A computational survey of lattice parameter a and minimum optical phonon frequency in crystals of space group Fm-3m that contain sulfur

Here I report calculated lattice parameter a and minimum optical phonon frequency for 9 crystals of space group Fm-3m that contain sulfur. All values come from MACE-MPA-0 calculations carried out in MACE.

| crystal | a (Å) | min. optical phonon at Γ (cm⁻¹) |
|---|---|---|
| Ba2ZnSO6 | 7.94 | 81 |
| Ba2ZrTiS6 | 9.87 | −88 |
| Sr2MgReS6 | 9.64 | −100 |
| Ba2TaBiS6 | 10.33 | −108 |
| Ba2AlOsS6 | 9.58 | −133 |
| La2TiNiS6 | 9.33 | −151 |
| La2TiCuS6 | 9.42 | −155 |
| La2TiPtS6 | 9.51 | −165 |
| La2FeSnS6 | 9.56 | −166 |

In these data, knowing the minimum optical phonon frequency of a crystal says little about its lattice parameter a. At the upper end of the lattice parameter a values lies Ba2TaBiS6 with 10.33 Å. At the lower end lies Ba2ZnSO6 with 7.94 Å.

I report imaginary phonon frequencies in this table as negative numbers. Any such value means that the structure is not stable in the given form.